Set: 12 point defects in crystals that contain nitrogen. Quantities: change in volume per atom, maximum atomic spin moment and distance to the site's neighbours. Source: PBEsol calculations in the unnamed plane-wave code.

```
crystal     crystal structure                                                               defect  change in volume (%)  max. spin moment of an atom (μB)  mean distance to neighbours (Å)
Mg2InSbN4              Pmn2_1                                           Cu-doped, cell of 32 atoms                -0.561                               0.5                            2.033
Li2MnN2                 P-3m1                                            O-doped, cell of 45 atoms                -0.351                               2.4                            2.000
HfNb3Mo2N6               P3m1                                           Cr-doped, cell of 48 atoms                -0.181                               1.9                            2.208
AlN                  wurtzite                                           Ni-doped, cell of 72 atoms                 0.131                               1.6                            1.936
Ge3Sn3N8                   C2                                                             8.33% Al                 0.251                               0.2                            1.874
GaN               zinc blende                                            V-doped, cell of 32 atoms                 0.440                               1.4                            1.950
ScInN2                     Cm                                            C-doped, cell of 36 atoms                 0.479                               0.4                            2.182
Si3N4                    P31c                                           Mn-doped, cell of 56 atoms                 0.687                               2.3                            1.844
ScAlIn3N5                 R3m                                            C-doped, cell of 30 atoms                 0.750                               0.3                            2.141
Si5GeN8                   I-4                                           Bi-doped, cell of 56 atoms                 2.952                               0.1                            2.168
MgScGaSnN4                 Pm  Si-doped, +3.6% biaxial strain in the (100) plane, cell of 32 atoms                 4.360                               0.2                            2.450
CuPN2                   I-42d                                                                5% Ge                 4.534                               0.1                            2.175
```

The change in volume per atom spans from -0.561 % for Cu-doped Mg2InSbN4 to 4.534 % for CuPN2 with 5% Ge. A larger maximum atomic spin moment usually goes with a smaller change in volume per atom in this table. Not all pairs follow the trend. Mn-doped Si3N4 has a larger maximum atomic spin moment than Cu-doped Mg2InSbN4 (2.3 μB vs. 0.5 μB). Its change in volume per atom is larger, though: 0.687 % vs. -0.561 %.